Using PW91 as implemented in SIESTA 5.4.2, the band gap, electron affinity and ionisation energy were computed for 11 films that contain nitrogen. The table summarizes these values. Structural relaxation was done separately, with PBEsol, before the properties were calculated.

| crystal | crystal structure | film | band gap (eV) | electron affinity (eV) | ionisation energy (eV) |
|---|---|---|---|---|---|
| Al5B2N7(110) | – | 11 Å, B at the surface | 1.2 | 5.25 | 6.5 |
| B2PN(11-20) | R3m | 8.7 Å | 0.2 | 4.59 | 4.8 |
| AlIn2N3(100) | Cmc2_1 | 15.3 Å | 1.0 | 4.15 | 5.1 |
| AlGa2P2N(100) | Imm2 | 3.6 Å | 1.1 | 3.97 | 5.1 |
| Si4PN3O2(110) | – | 9 Å, P at the surface | 1.9 | 3.84 | 5.7 |
| AlBN2(11-20) | R3m | 4.3 Å | 1.0 | 3.81 | 4.8 |
| Si2N2O(010) | Cmc2_1 | 5.5 Å | 2.7 | 3.71 | 6.4 |
| Sc3Ga2N5(100) | C2/m | 18.0 Å | 0.9 | 3.18 | 4.1 |
| MgGeN2(100) | Pna2_1 | 5.5 Å | 1.6 | 3.16 | 4.7 |
| YSc4N5(110) | I4/mmm | 4.6 Å | 0.3 | 2.49 | 2.8 |
| BN(10-10) | wurtzite | 6.6 Å | 4.4 | 1.39 | 5.8 |

- In this set, BN(10-10) stands at the top in band gap, with 4.4 eV, and B2PN(11-20) at the bottom, with 0.2 eV.
- As a rule, though not without exceptions, the crystals whose ionisation energy is higher are also those whose band gap is larger.
- The comparison of AlIn2N3(100) with MgGeN2(100) runs against this pattern. Although AlIn2N3(100) has a higher ionisation energy (5.1 eV versus 4.7 eV), its band gap of 1.0 eV is smaller than that of MgGeN2(100) (1.6 eV).
- Likewise, Al5B2N7(110) has a higher ionisation energy than Si4PN3O2(110) (6.5 eV and 5.7 eV, respectively), and yet its band gap is smaller, with 1.2 eV compared with 1.9 eV.
- A similar ionisation energy does not guarantee a similar band gap. For Si4PN3O2(110) the two values are 5.7 eV and 1.9 eV, and for BN(10-10) they are 5.8 eV and 4.4 eV.